Computed minimum direct gaps of crystals that contain selenium

The minimum direct gaps of 10 crystals that contain selenium were determined by WC calculations in FLEUR MaX-R8.1 and are presented below. All calculations were performed on structures previously relaxed at the PBE level. The mean atomic mass is fixed by the chemical formula and therefore does not depend on the calculations.

```
crystal,structure,minimum direct gap (eV),mean atomic mass (u)
Cd2SeS,P3m1,0.53,84.0
MgZnSe2,R-3m,0.58,61.9
Zn2SeS,P-4m2,1.33,60.4
MgCd3SeS3,P3m1,1.21,67.1
MgSe,rock salt,2.32,51.6
AlInCu2Se4,P-3m1,0.55,73.1
LaCuSeO,P4/nmm,1.39,74.4
CdPb2Se3,P-3m1,0.48,127.3
MgZnSeS,Pmm2,1.82,50.2
Li2Se,antifluorite,3.22,31.0
```

With some exceptions, the crystals with a higher mean atomic mass show a smaller minimum direct gap. One departure from the trend concerns LaCuSeO and MgZnSe2: the mean atomic mass of LaCuSeO is higher (74.4 u versus 61.9 u), yet its minimum direct gap (1.39 eV) is larger than that of MgZnSe2 (0.58 eV).